For 7 crystals with the antifluorite structure, the table gives the Debye temperatures as calculated with WC in SIESTA. Unlike the other columns, the mean atomic mass is not calculated but taken from the formula.

| crystal | mean atomic mass (u) | elastic Debye temperature (K) |
|---|---|---|
| Ga2Au | 112.14 | 159 |
| Ga2Pt | 111.51 | 174 |
| Al2Au | 83.64 | 292 |
| Al2Pt | 83.01 | 288 |
| Zn2Ge | 67.80 | 214 |
| Mg2Ge | 40.41 | 452 |
| Mg2Si | 25.56 | 584 |

At the top of the range of Debye temperature is Mg2Si with 584 K. At the bottom is Ga2Au with 159 K. A higher mean atomic mass mostly goes with a lower Debye temperature in this table. Compare Al2Au with Zn2Ge. The mean atomic mass of Al2Au is higher (83.64 u against 67.80 u), while its Debye temperature is higher (292 K against 214 K).